Given: the heat capacity at 300 K and elastic constant C11 of 11 crystals of three elements, as calculated with PET-OMAD-S in UPET.

\begin{tabular}{lrr}
\hline
crystal & isobaric heat capacity at 300 K (J/(K·mol of atoms)) & C11 (GPa) \\
\hline
Li2AuGe (F-43m) & 23.1 & 83 \\
YSc2N3 (P-3m1) & 19.8 & 379 \\
ZrCdAg2 (Heusler) & 25.0 & 127 \\
CsBiS2 (R-3m) & 24.9 & 67 \\
ZrPd2Si2 (I4/mmm) & 22.8 & 213 \\
Al2AsP (P3m1) & 21.5 & 130 \\
LiInSi (half-Heusler) & 23.1 & 87 \\
SrRu2P2 (I4/mmm) & 22.4 & 239 \\
InAlN2 (R3m) & 17.9 & 266 \\
ZnCdO2 (R3m) & 20.9 & 149 \\
GaAlAs2 (I-42d) & 22.8 & 98 \\
\hline
\end{tabular}

ZrCdAg2 has the highest heat capacity at 300 K in the table, 25.0 J/(K·mol of atoms). InAlN2 has the lowest heat capacity at 300 K, 17.9 J/(K·mol of atoms). As a tendency, the heat capacity at 300 K is lower where the elastic constant C11 is higher. An exception: ZrCdAg2 has a higher elastic constant C11 than Li2AuGe (127 GPa against 83 GPa), and still its heat capacity at 300 K of 25.0 J/(K·mol of atoms) is higher than that of Li2AuGe, 23.1 J/(K·mol of atoms). Split the table: 3 crystals contain aluminium, with a mean heat capacity at 300 K of 20.7 J/(K·mol of atoms). The others average 22.8 J/(K·mol of atoms).